**Computed mean nearest-neighbour distance, density, formation energy and density of states near the Fermi level: crystals that contain lithium**

In the table, 10 crystals that contain lithium are given with their mean nearest-neighbour distance, density, formation energy and density of states near the Fermi level, which were obtained from PBEsol calculations in SIESTA.

```
crystal	mean nearest-neighbour distance (Å)	density (g/cm³)	formation energy (eV/atom)	DOS within 0.2 eV of the Fermi level (states/eV per atom)
Li3Au5 (P3m1)	2.7190	12.69	-0.196	0.3
Li4AlAu2Pb (R3m)	2.6717	8.29	-0.455	0.3
LiPbBi (half-Heusler)	3.1729	7.14	-0.121	0.2
LiFePd2O4 (C2/m)	1.8806	6.96	-1.118	0.4
LiZnSb (P4/nmm)	2.7809	5.46	-0.284	0.1
Li4InCuSn2 (R-3m)	2.7041	5.42	-0.256	0.3
Li2FeCuO4 (I-4m2)	1.9535	4.83	-1.456	0.5
Li2Fe2AsP (P4mm)	2.3621	4.72	-0.542	0.6
LiAlPbP2 (Pmmm)	2.5561	4.25	-0.008	0.4
LiSi (Fd-3m)	2.6925	1.94	0.024	0.4
```

Of all crystals in the table, LiFePd2O4 has the smallest mean nearest-neighbour distance (1.8806 Å) and LiPbBi the largest (3.1729 Å). Crystals with a larger mean nearest-neighbour distance tend to have a lower density of states near the Fermi level. This does not hold for every pair. Li2Fe2AsP has a larger mean nearest-neighbour distance than LiFePd2O4 (2.3621 Å against 1.8806 Å), but a higher density of states near the Fermi level (0.6 states/eV per atom against 0.4 states/eV per atom).